We ran PBEsol calculations in GPAW 26.7.0 for 8 point defects in crystals that contain aluminium. The table shows the resulting maximum gap near the Fermi level and distance to the site's neighbours.

```
crystal	crystal structure	defect	max. gap near the Fermi level (eV)	mean distance to neighbours (Å)
Al4AsP3	Pm	12.5% Zn	1.5	2.3718
AlGaS3	R-3	25% Si	1.2	2.4113
AlSb	wurtzite	Te-doped, −0.75% biaxial strain in the (0001) plane, cell of 36 atoms	1.0	2.7341
Al3As2P	P3m1	Te-doped, +1.2% biaxial strain in the (0001) plane, cell of 24 atoms	0.8	2.7126
AlGa3As3P	Cm	8.33% Ge	0.8	2.4825
Al4C3	R-3m	Ge-doped, cell of 28 atoms	0.7	2.1285
GaAlAs2	Cm	Si-doped, −0.8% biaxial strain in the (100) plane, cell of 32 atoms	0.7	2.4164
AlGa2As3	Imm2	Ge-doped, cell of 30 atoms	0.6	2.5095
```

We see no clear pattern between distance to the site's neighbours and maximum gap near the Fermi level in this set. The distance to the site's neighbours ranges from 2.1285 Å for Ge-doped Al4C3 to 2.7341 Å for Te-doped AlSb. AlGaS3 with 25% Si and Si-doped GaAlAs2 have nearly the same distance to the site's neighbours, 2.4113 Å and 2.4164 Å. Their maximum gap near the Fermi level differs clearly: 1.2 eV against 0.7 eV.